## Computed maximum atomic spin moment, work function and density of states near the Fermi level of films that contain nickel

Listed here are 7 films that contain nickel, each with its maximum atomic spin moment, work function and density of states near the Fermi level as calculated in VASP at the PBE level. Before these calculations, all structures were relaxed with PBEsol.

```
crystal	crystal structure	film	max. spin moment of an atom (μB)	work function (eV)	DOS within 0.2 eV of the Fermi level (states/eV per atom)
MnNi2Sb(110)	Heusler	8.4 Å	3.8	4.37	0.6
MnInNi2(110)	Heusler	8.4 Å	3.7	4.46	0.7
Fe4Ni(100)	C2/m	5.7 Å	2.8	4.09	1.1
CoNiCu(100)	I4mm	6.2 Å	1.8	4.44	1.1
MnCo2Ni2Pt2W(110)	–	8 Å, W at the surface	2.8	5.13	1.1
NiPt2(0001)	CdI2 type	19.4 Å	0.9	5.34	1.4
CoNiRh2(001)	–	8 Å, Ni at the surface	1.9	4.82	1.5
```

MnNi2Sb(110) shows the largest maximum atomic spin moment in this set, 3.8 μB, and NiPt2(0001) the smallest, 0.9 μB. Sorting the table by maximum atomic spin moment shows the density of states near the Fermi level mostly falling, so crystals with a larger maximum atomic spin moment usually have a lower density of states near the Fermi level. CoNiRh2(001) and CoNiCu(100) break the pattern: CoNiRh2(001) has the larger maximum atomic spin moment of the two (1.9 μB versus 1.8 μB), and still its density of states near the Fermi level (1.5 states/eV per atom) is higher than that of CoNiCu(100) (1.1 states/eV per atom). For the 3 crystals that contain manganese, the maximum atomic spin moment averages 3.4 μB, whereas the other crystals come to 1.8 μB on average.